# Band gap and density of crystals that contain lead: calculated values

The table lists the band gap and density of 9 crystals that contain lead, calculated with PW91 in VASP 6.6.1. The column for mean atomic mass follows directly from each formula and involves no calculation of the crystal.

```
crystal             band gap (eV)  mean atomic mass (u)  density (g/cm³)
PbTiO3 (Amm2)               2.113                  60.6              7.8
PbO2 (rutile)               1.093                  79.7              8.2
Cd2SnPb2Se5 (R3m)           0.427                 115.3              7.1
Ba3ZrPb2O9 (P-3m1)          0.622                  70.8              7.3
ZrTiPb2O6 (P4mm)            2.405                  64.9              7.6
SnPbSe2 (P4/mmm)            0.000                 121.0              7.0
SiSn2Pb (P-4m2)             0.000                 118.2              5.8
CaLiPb2 (F-43m)             0.000                 115.4              6.6
PbBi2Te4 (I-4m2)            0.000                 162.2              7.2
```

The 4 crystals that contain oxygen have a mean band gap of 1.558 eV. The others average 0.085 eV. The band gap and the mean atomic mass tend to move in opposite directions. Where the band gap is larger, the mean atomic mass is mostly lower. Compare PbO2 and Ba3ZrPb2O9. The band gap is 1.093 eV for PbO2 and 0.622 eV for Ba3ZrPb2O9, and the mean atomic mass is 79.7 u for PbO2 and 70.8 u for Ba3ZrPb2O9. The crystal with the larger band gap thus has the higher mean atomic mass, against the tendency.